### Calculated formation energy and effective hole mass of crystals of space group P31m that contain selenium

Calculated values (PBE+D3(BJ), VASP 6.6.1) of the formation energy and effective hole mass for 12 crystals of space group P31m that contain selenium follow. Mean atomic mass comes from the formula alone, not from the calculations.

<table>
<tr><th>crystal</th><th>mean atomic mass (u)</th><th>formation energy (eV/atom)</th><th>hole mass (mₑ)</th></tr>
<tr><td>AlGa2In9Se12</td><td>89.5</td><td>−0.488</td><td>0.156</td></tr>
<tr><td>Ga3In9TeSe9S2</td><td>89.4</td><td>−0.478</td><td>0.142</td></tr>
<tr><td>Al2GaIn9Se12</td><td>87.7</td><td>−0.496</td><td>0.183</td></tr>
<tr><td>Hf3SeS5</td><td>86.1</td><td>−1.636</td><td>0.596</td></tr>
<tr><td>Ga6In6TeSe9S2</td><td>83.7</td><td>−0.487</td><td>0.186</td></tr>
<tr><td>Ga3In9TeSe6S5</td><td>83.5</td><td>−0.501</td><td>0.207</td></tr>
<tr><td>AlGa9In2Se12</td><td>76.3</td><td>−0.544</td><td>0.232</td></tr>
<tr><td>Ga6In6TeSe5S6</td><td>75.9</td><td>−0.513</td><td>0.305</td></tr>
<tr><td>Al2Ga9InSe12</td><td>72.7</td><td>−0.566</td><td>0.257</td></tr>
<tr><td>Ga12TeSe6S5</td><td>66.6</td><td>−0.593</td><td>0.278</td></tr>
<tr><td>AlGa9In2Se3S9</td><td>58.7</td><td>−0.665</td><td>0.376</td></tr>
<tr><td>Al2Ga9InSe3S9</td><td>55.1</td><td>−0.699</td><td>0.403</td></tr>
</table>

On the whole, as effective hole mass rises, formation energy falls, with some departures. The tendency fails for Ga6In6TeSe5S6 and Al2Ga9InSe12. Although Ga6In6TeSe5S6 has the larger effective hole mass (0.305 mₑ against 0.257 mₑ), its formation energy is higher (−0.513 eV/atom against −0.566 eV/atom). The largest effective hole mass in the table belongs to Hf3SeS5 (0.596 mₑ), the smallest to Ga3In9TeSe9S2 (0.142 mₑ).